**Computed values of defect formation energy and maximum shift of a host atom for point defects in crystals that contain mercury**

Calculations with PET-OMAD-S, run in UPET, provide the defect formation energy and maximum shift of a host atom of the 9 point defects in crystals that contain mercury listed below.

```
crystal      crystal structure                                                       defect  defect formation energy (eV)  max. shift of a host atom (Å)
HgPd2Sb                Heusler                          Pd-on-Hg antisite, cell of 32 atoms                         -0.34                          0.113
ZnHg4Te5                   R3m                   Te vacancy (site 2 of 5), cell of 29 atoms                          1.71                          1.891
CdHg5Te6                  P31m            Hg-on-Te antisite (site 2 of 3), cell of 36 atoms                          1.32                          0.372
ZnHg2Te2Se                Imm2           Se-on-Hg antisite (next to 4 Te), cell of 30 atoms                          1.36                          0.325
HgZnTe2                   P3m1  Hg-on-Te antisite (next to 3 Hg and 1 Zn), cell of 36 atoms                          1.43                          0.918
LaHg2                   P6/mmm                          Hg-on-La antisite, cell of 36 atoms                         -0.15                          0.096
LiHg                 CsCl type                             H interstitial, cell of 33 atoms                          0.43                          0.306
Hg4Te3S                   Pmm2                             H interstitial, cell of 33 atoms                          0.14                          0.893
Zn3CdHg3Te7                R3m            Hg-on-Zn antisite (site 3 of 3), cell of 42 atoms                          0.45                          0.146
```

The maximum shift of a host atom is largest for the Te vacancy in ZnHg4Te5, with 1.891 Å, and smallest for the Hg-on-La antisite in LaHg2, with 0.096 Å. A larger maximum shift of a host atom is usually accompanied by a higher defect formation energy in this table. Not every pair follows the trend. The H interstitial in Hg4Te3S, whose maximum shift of a host atom is larger than that of the Se-on-Hg antisite in ZnHg2Te2Se (0.893 Å versus 0.325 Å), has a defect formation energy of 0.14 eV, which is lower than the 1.36 eV found for the Se-on-Hg antisite in ZnHg2Te2Se. The 6 crystals that contain tellurium have a mean maximum shift of a host atom of 0.758 Å, compared with 0.172 Å for the others.

The defects are neutral, and their energies refer to atoms exchanged with the pure elements.